**Calculated mean nearest-neighbour distance and formation energy of crystals of space group I4/mmm that contain oxygen**

Below are 9 crystals of space group I4/mmm that contain oxygen with their mean nearest-neighbour distance and formation energy. Every value comes from a SevenNet-l3i5 calculation in SevenNet.

```
crystal        mean nearest-neighbour distance (Å)  formation energy (eV/atom)
MgGa2O4                                       1.83                      -1.352
LiCuO                                         1.90                      -1.201
Nb2O5                                         1.93                      -2.427
Ca3Zr2O7                                      2.17                      -3.040
Zr2HfO6                                       2.21                      -3.339
Sr3Zr2O7                                      2.22                      -3.122
Ba2SrHf4PbO12                                 2.25                      -3.167
Ba2HfO4                                       2.27                      -3.158
Ba3Zr2O7                                      2.29                      -3.130
```

In general, the mean nearest-neighbour distance is smaller where the formation energy is higher, though not in every case. The tendency does not hold for Ba3Zr2O7 and Zr2HfO6. The formation energy of Ba3Zr2O7 is higher (-3.130 eV/atom against -3.339 eV/atom), but its mean nearest-neighbour distance is larger (2.29 Å against 2.21 Å). Of all entries, Ba3Zr2O7 shows the largest mean nearest-neighbour distance and MgGa2O4 the smallest mean nearest-neighbour distance. Changing one element down its group gives the series Ca3Zr2O7 2.17 Å, Sr3Zr2O7 2.22 Å, Ba3Zr2O7 2.29 Å, in which the mean nearest-neighbour distance rises at each step.